Minimum direct gap and electron affinity for a set of films that contain germanium

Here you find 15 films that contain germanium. For each of them, the minimum direct gap and electron affinity were calculated with PBE in GPAW, and the table shows the results.

```
crystal           crystal structure                    film  minimum direct gap (eV)  electron affinity (eV)
SiGeN2O(010)                     Cc                   8.6 Å                    2.293                     4.3
Si2GeSn(11-20)                 P3m1        10.3 Å, H-capped                    1.335                     3.5
SiGe5(010)                     Imm2         6.0 Å, H-capped                    1.511                     3.5
SiGe(11-20)                    P3m1         5.9 Å, H-capped                    1.479                     3.3
Mg2GeSe3(11-20)               P-3m1                   7.9 Å                    1.227                     3.6
SiGeSn2(11-20)                  R3m         4.3 Å, H-capped                    2.018                     3.1
Hf2Ge3O10(001)                    –  7 Å, Hf at the surface                    1.385                     2.4
Si3GeO8(010)                   Cmmm                   9.1 Å                    2.199                     5.4
MgGeN2(010)                  Pna2_1                   6.7 Å                    2.068                     3.5
GeSe2(100)                     Fdd2                   9.8 Å                    1.180                     4.3
CdGeAs2(110)                  I-42d                   8.6 Å                    0.822                     4.4
SiGe3Sn2(010)                    Cm         8.5 Å, H-capped                    1.154                     3.7
Ge15Sb2N18(0001)                  –  8 Å, Sb at the surface                    0.710                     4.4
NaGeN(11-20)                 P6_3mc                   4.7 Å                    1.261                     2.1
Ge2Sn2C(010)                     Cm                   5.9 Å                    0.395                     3.9
```

The largest minimum direct gap in the table belongs to SiGeN2O(010) and the smallest minimum direct gap to Ge2Sn2C(010). The minimum direct gap and the electron affinity vary here without any evident relation to each other. Averaged over the 3 crystals that contain oxygen, the minimum direct gap comes to 1.959 eV. The other crystals average 1.263 eV.